# Table of outward shift of the neighbours and maximum shift of a host atom for point defects in crystals that contain antimony

Calculations with MACE-MPA-0+D3(BJ) in MACE 0.3.16 yield the outward shift of the neighbours and maximum shift of a host atom for 13 point defects in crystals that contain antimony. These values make up the table.

```
crystal      crystal structure                                                       defect  mean outward shift of neighbours (Å)  max. shift of a host atom (Å)
Ga4InSb5                   R3m                   Ga vacancy (site 4 of 4), cell of 29 atoms                                -0.497                           1.99
Al3SbAs2                  P3m1                   As vacancy (site 1 of 2), cell of 23 atoms                                -0.476                           1.45
ScSb3Te4Se2                R3m            Sb-on-Te antisite (site 4 of 4), cell of 30 atoms                                -0.062                           0.13
Bi2Sb2Te3S3                R3m                    S vacancy (site 3 of 3), cell of 29 atoms                                -0.061                           0.21
Sb2Se3                    Pnma            Sb-on-Se antisite (3-fold site), cell of 40 atoms                                 0.002                           0.14
Al2InSbAs2                Imm2  Al-on-As antisite (next to 2 Al and 2 In), cell of 30 atoms                                 0.014                           0.12
Sb2Te2Se                    P1            Te-on-Sb antisite (site 1 of 4), cell of 30 atoms                                 0.029                           0.07
In2SbAs                   P3m1  Sb-on-In antisite (next to 1 As and 3 Sb), cell of 36 atoms                                 0.056                           0.08
Li2NbSbO6                   R3                          Li-on-Nb antisite, cell of 40 atoms                                 0.064                           0.12
Al4SbAs3                 P-43m                          Al-on-As antisite, cell of 32 atoms                                 0.089                           0.14
Li4VSbO6                    C2                    O vacancy (site 2 of 3), cell of 35 atoms                                 0.099                           0.32
Mg6BiSbAs2                  C2            Sb-on-As antisite (site 1 of 2), cell of 30 atoms                                 0.112                           0.33
Al3Sb2As                  Imm2                          Sb-on-As antisite, cell of 30 atoms                                 0.158                           0.16
```

Among these crystals, the Ga vacancy in Ga4InSb5 reaches the largest maximum shift of a host atom. The crystal with the smallest maximum shift of a host atom is the Te-on-Sb antisite in Sb2Te2Se. No clear trend links the maximum shift of a host atom to the outward shift of the neighbours here.